## Crystals of space group P4mm: Poisson's ratio, longitudinal speed of sound and shear modulus

The table below lists the Poisson's ratio, longitudinal speed of sound and shear modulus of 14 crystals of space group P4mm, and every value in it was calculated with PET-OMat-S in UPET 0.3.1.

| crystal | Poisson's ratio | longitudinal speed of sound (km/s) | shear modulus (GPa) |
|---|---|---|---|
| Pt2SiGe | 0.367 | 4.08 | 45 |
| ZrTiPb2O6 | 0.288 | 4.19 | 39 |
| TiCoAg2 | 0.350 | 4.24 | 35 |
| MnFeCo2Ni2Pt2 | 0.290 | 4.89 | 86 |
| ScZrMnCo | 0.289 | 5.02 | 48 |
| TiTaRhRu | 0.352 | 5.15 | 71 |
| HfNb2WN2 | 0.364 | 5.19 | 67 |
| MgFeCuMo | 0.318 | 5.22 | 50 |
| MnFeNi2 | 0.256 | 5.24 | 77 |
| CoPdSiGe | 0.355 | 5.26 | 50 |
| HfCrW2N2 | 0.285 | 5.78 | 145 |
| NbRuMo2O10 | 0.296 | 6.22 | 52 |
| VWSi3Ge | 0.197 | 6.76 | 136 |
| ReMoO6 | 0.271 | 6.99 | 87 |

There is a clear trend between the shear modulus and the longitudinal speed of sound. On the whole, the crystals with a higher shear modulus also show a higher longitudinal speed of sound. An exception can be found in MnFeCo2Ni2Pt2 and CoPdSiGe. With 86 GPa, MnFeCo2Ni2Pt2 has a higher shear modulus than CoPdSiGe with 50 GPa, yet its longitudinal speed of sound (4.89 km/s) is lower than the longitudinal speed of sound of CoPdSiGe (5.26 km/s). The tendency also fails for MnFeNi2 compared with NbRuMo2O10. Here MnFeNi2 is the crystal with the higher shear modulus (77 GPa versus 52 GPa), and still its longitudinal speed of sound is lower, since it comes to 5.24 km/s, whereas NbRuMo2O10 has 6.22 km/s.